## Values of mean nearest-neighbour distance and formation energy for a set of crystals that contain silver

For 14 crystals that contain silver, I calculated the mean nearest-neighbour distance and formation energy with PBEsol in VASP 6.6.1, and the results are in the table below. The average atomic mass column needs no calculation beyond the formula itself.

```
crystal	mean atomic mass (u)	mean nearest-neighbour distance (Å)	formation energy (eV/atom)
CuAg2Sn (P-6m2)	99.5	2.759	0.1530
NiCu2Ag (I-4m2)	73.4	2.595	0.1271
In3Ag5Sb4 (Pmm2)	114.2	2.944	0.0693
In2CuAg (P-3m1)	100.3	2.663	0.0333
Ba2Ag2TeC (P-6m2)	105.0	2.788	0.0129
Cu2AgPt (I-4m2)	107.5	2.658	-0.0007
Ag4TeSe5 (I4/m)	95.4	2.716	-0.0520
AlCu2Ag (Imm2)	65.5	2.609	-0.1132
Li2AgN (P4/mmm)	33.9	1.978	-0.1461
Cu3AgGe2S6 (P1)	53.0	2.255	-0.3230
LiMnAgS2 (I-4m2)	46.8	2.498	-0.3475
LiGa2AgS4 (I-42m)	47.8	2.329	-0.7655
GaCd2AgO4 (P2/m)	58.3	2.144	-1.0145
ScAgSO (P3m1)	50.2	2.208	-1.5175
```

In terms of mean nearest-neighbour distance, the range runs from 1.978 Å for Li2AgN up to 2.944 Å for In3Ag5Sb4. There is a tendency for a larger mean nearest-neighbour distance to come with a higher mean atomic mass. LiMnAgS2 doesn't follow this. Its mean nearest-neighbour distance is larger than that of GaCd2AgO4 (2.498 Å against 2.144 Å), yet its mean atomic mass, 46.8 u, is lower than the 58.3 u of GaCd2AgO4. Comparing CuAg2Sn with Cu2AgPt also breaks the pattern. With 2.759 Å, CuAg2Sn has the larger mean nearest-neighbour distance of the two (against 2.658 Å for Cu2AgPt), while its mean atomic mass of 99.5 u is lower than the 107.5 u of Cu2AgPt.